**Computed minimum direct gap, effective electron mass and effective hole mass of crystals of space group R3m**

The table below covers 11 crystals of space group R3m. Its columns give the minimum direct gap, effective electron mass and effective hole mass. None of these values was measured. They come from PBE calculations in CP2K 2026.2. The crystal structures were relaxed beforehand with a different method, PBEsol. The mean atomic mass is listed for comparison. It is worked out from the formula alone.

| crystal | minimum direct gap (eV) | mean atomic mass (u) | electron mass (mₑ) | hole mass (mₑ) |
|---|---|---|---|---|
| Si6SnC7 | 2.41 | 26.5 | 0.451 | 0.619 |
| MgScGaO4 | 3.34 | 29.0 | 0.415 | 1.435 |
| Ca2ZrTiO6 | 2.92 | 31.5 | 1.126 | 1.431 |
| Al4InP5 | 2.04 | 37.8 | 0.341 | 0.388 |
| InBN2 | 0.88 | 38.4 | 0.176 | 0.346 |
| Al2Ga3P5 | 1.86 | 41.8 | 0.382 | 0.264 |
| Al5As4P | 2.02 | 46.6 | 0.322 | 0.279 |
| Al4GaSbAs4 | 0.72 | 59.9 | 0.404 | 0.209 |
| Al4In3As4P3 | 0.86 | 60.4 | 0.090 | 0.240 |
| CaHfO2 | 0.73 | 62.6 | 0.779 | 1.294 |
| Ga5As4P | 0.63 | 67.9 | 0.043 | 0.100 |

Ca2ZrTiO6 has the largest effective electron mass in the table, at 1.126 mₑ. Ga5As4P has the smallest effective electron mass, at 0.043 mₑ. In most cases a larger effective electron mass goes with a larger effective hole mass. Compare Al4GaSbAs4 with InBN2. The effective electron mass is 0.404 mₑ for Al4GaSbAs4 and 0.176 mₑ for InBN2. By the tendency, you would expect the opposite of what we find: the effective hole mass of Al4GaSbAs4 is smaller, 0.209 mₑ against 0.346 mₑ. The 3 crystals that contain oxygen have a mean effective electron mass of 0.773 mₑ. For the others the mean is 0.276 mₑ.